This table holds calculated density of states near the Fermi level, change in volume per atom and maximum atomic spin moment for 6 point defects in crystals that contain tellurium. The calculations used rev-vdW-DF2 as implemented in VASP.

| crystal | crystal structure | defect | DOS within 0.4 eV of the Fermi level (states/eV per atom) | change in volume (%) | max. spin moment of an atom (μB) |
|---|---|---|---|---|---|
| Pt3Te2Se4 | P3m1 | Fe-doped, cell of 36 atoms | 0.36 | −0.95 | 0.7 |
| NiTe2 | C2/m | Cr-doped, −0.75% biaxial strain in the (10-10) plane, cell of 24 atoms | 0.52 | 0.93 | 2.7 |
| TaWTe4 | P-6m2 | Fe-doped, cell of 24 atoms | 0.56 | −0.93 | 1.6 |
| TiPtTe2Se2 | P-3m1 | 25% Br | 0.69 | −0.65 | 0.0 |
| TiMoTe2S2 | P-6m2 | Al-doped, cell of 24 atoms | 0.71 | 0.60 | 0.2 |
| FeTe | Cmme | Ga-doped, −2.4% biaxial strain in the (001) plane, cell of 32 atoms | 0.86 | 1.01 | 2.0 |

Of all entries, Ga-doped FeTe shows the largest change in volume per atom (1.01 %) and Fe-doped Pt3Te2Se4 the smallest change in volume per atom (−0.95 %). Where the change in volume per atom is larger, the density of states near the Fermi level is usually higher too. Cr-doped NiTe2 runs against this: its change in volume per atom is larger than that of TiPtTe2Se2 with 25% Br (0.93 % against −0.65 %), yet its density of states near the Fermi level is lower (0.52 states/eV per atom against 0.69 states/eV per atom).